## Table of minimum direct gaps for crystals that contain oxygen

We calculated the minimum direct gaps of 8 crystals that contain oxygen with MS2 in VASP. The results are collected in the table below. The crystal structures were relaxed beforehand with a different method, PBEsol. Only the mean atomic mass does not come from the calculations. It is computed from the formula.

```
crystal    structure  mean atomic mass (u)  minimum direct gap (eV)
GeO2          P3_121                 34.88                    3.820
W2MoO9          Cmmm                 50.64                    1.153
LiCd5O3F5        R3m                 50.86                    0.976
Ba2ZrTiO6       Amm2                 50.97                    3.403
MgTa2O6     P4_2/mnm                 53.58                    3.103
Ba2TiSnO6     P4/mmm                 53.72                    2.454
HfO2        P4_2/nmc                 70.16                    4.978
HfSnPb2O6       Pmm2                 80.76                    2.869
```

The largest minimum direct gap in the table belongs to HfO2 (4.978 eV), and the smallest to LiCd5O3F5 (0.976 eV). Knowing the minimum direct gap of a crystal in this table does not tell us much about its mean atomic mass.